Calculations with PBE in VASP 6.6.1 supplied the volume per atom and minimum direct gap for the 12 crystals of space group P3m1 listed here.

| crystal | volume per atom (Å³) | minimum direct gap (eV) |
|---|---|---|
| Ba2SrZr2SnO9 | 14.777 | 4.07 |
| La5YO9 | 16.137 | 3.88 |
| GaAl3N4 | 10.914 | 3.18 |
| Si2GeSnO8 | 20.918 | 2.87 |
| YAlInN3 | 12.088 | 1.86 |
| Mg3Zn3SeS5 | 22.172 | 1.74 |
| ScAl2InN4 | 12.937 | 1.60 |
| Ti3Pt3SiGe2 | 17.619 | 1.32 |
| BePb2SeS2 | 27.504 | 1.23 |
| YInN2 | 17.151 | 0.81 |
| Zn6TeSe2S3 | 22.804 | 0.24 |
| In6AsP5 | 26.941 | 0.18 |

The spread in volume per atom is bounded by GaAl3N4, at 10.914 Å³, and BePb2SeS2, at 27.504 Å³. Broadly speaking, minimum direct gap and volume per atom move in opposite directions in this table. One departure from the rule concerns La5YO9 and YAlInN3. Although La5YO9 has the larger minimum direct gap (3.88 eV, compared with 1.86 eV), its volume per atom of 16.137 Å³ is larger than the 12.088 Å³ of YAlInN3.